Crystals of space group P2_1/c and their mean nearest-neighbour distance and effective electron mass

This page gathers mean nearest-neighbour distance and effective electron mass for 11 crystals of space group P2_1/c. None of these numbers are measured. They come from HSE06+D3 calculations run in VASP. We list the mean atomic mass for reference. It is obtained from the formula alone.

```
crystal   mean nearest-neighbour distance (Å)  mean atomic mass (u)  electron mass (mₑ)
SnS2                                     2.40                  60.9                 0.4
MgH6C2                                   1.22                   6.0                 0.5
GeH3F                                    1.57                  18.9                 0.6
SiS2                                     2.12                  30.7                 0.6
GeS2                                     2.21                  45.6                 0.8
SiH3F                                    1.50                  10.0                 1.0
H3CF                                     1.15                   6.8                 1.1
H4CSN2                                   1.14                   9.5                 1.1
H7C11N                                   1.16                   8.1                 1.5
H4C5                                     1.12                   7.1                 3.6
H2C5S2N2                                 1.30                  14.0                 3.8
```

Crystals with a larger mean nearest-neighbour distance tend to have a smaller effective electron mass, though not in every case. Compare H2C5S2N2 with H4CSN2: H2C5S2N2 has a larger mean nearest-neighbour distance (1.30 Å versus 1.14 Å), and still its effective electron mass of 3.8 mₑ is larger than the 1.1 mₑ of H4CSN2.

Replacing one element by the next heavier member of its group gives no steady trend in effective electron mass: SiS2 0.6 mₑ, GeS2 0.8 mₑ, SnS2 0.4 mₑ. H4CSN2 and H4C5 almost match in mean nearest-neighbour distance, at 1.14 Å and 1.12 Å, but differ clearly in effective electron mass, at 1.1 mₑ and 3.6 mₑ.